The table below covers 11 point defects in crystals that contain bismuth and gives the substitution energy and change in volume per atom of each. PBEsol calculations in GPAW 26.7.0 supply every value.

```
crystal       crystal structure                      defect  substitution energy (eV)  change in volume (%)
K2NbBiO6                  Fm-3m  Mo-doped, cell of 40 atoms                    -5.319                  0.98
GaCu2Bi                   P-6m2  Sb-doped, cell of 32 atoms                    -0.380                 -0.76
Li3Bi                  P6_3/mmc  Sb-doped, cell of 24 atoms                    -0.332                 -1.16
KBi2                cubic Laves  Cs-doped, cell of 24 atoms                    -0.044                  0.86
Y2NiPdBi2                   R3m  Au-doped, cell of 24 atoms                     0.080                  2.43
GaBi                zinc blende  In-doped, cell of 32 atoms                     0.090                  1.09
Mg4GaBi                    R-3m  Ag-doped, cell of 24 atoms                     0.121                 -0.91
Bi2Sb2Te3Se3               C2/m   I-doped, cell of 30 atoms                     0.122                  2.50
Nb6BiSb                    Pm-3  Ga-doped, cell of 32 atoms                     0.784                 -0.59
AlGaBiAs                    R3m  Pb-doped, cell of 28 atoms                     1.300                  2.53
Na3Bi                     Fm-3m  Ge-doped, cell of 32 atoms                     1.745                 -1.16
```

The substitution energy ranges from -5.319 eV for Mo-doped K2NbBiO6 to 1.745 eV for Ge-doped Na3Bi. Knowing the change in volume per atom of a crystal here tells little about its substitution energy. Each defect energy describes a neutral defect whose atoms come from or go to the pure elements.